# Crystals of space group P2/m that contain antimony: lattice parameter b, band gap, formation energy and lattice parameter a

This section looks at 6 crystals of space group P2/m that contain antimony. For each of them, the lattice parameter b, band gap, formation energy and lattice parameter a were calculated with LDA, using VASP.

| crystal | b (Å) | band gap (eV) | formation energy (eV/atom) | a (Å) |
|---|---|---|---|---|
| CoOsSb4 | 3.24 | 0.00 | -0.1398 | 5.7411 |
| BiSbTe3 | 4.31 | 0.00 | -0.1643 | 7.4798 |
| Sb4Te3S3 | 4.07 | 0.00 | -0.1898 | 6.8241 |
| CuSbI4 | 4.09 | 0.40 | -0.5305 | 6.6581 |
| CuSbBr4 | 3.85 | 0.74 | -0.7144 | 6.1974 |
| CuSbCl4 | 3.70 | 0.82 | -0.8278 | 5.8835 |

The series CuSbCl4 0.82 eV, CuSbBr4 0.74 eV, CuSbI4 0.40 eV changes only one element, which moves down a group of the periodic table. The band gap decreases at each step. As a rough trend, the formation energy is lower for crystals whose band gap is larger. If the table is split, the 3 crystals that contain copper give a mean band gap of 0.65 eV, and the remaining crystals give 0.00 eV.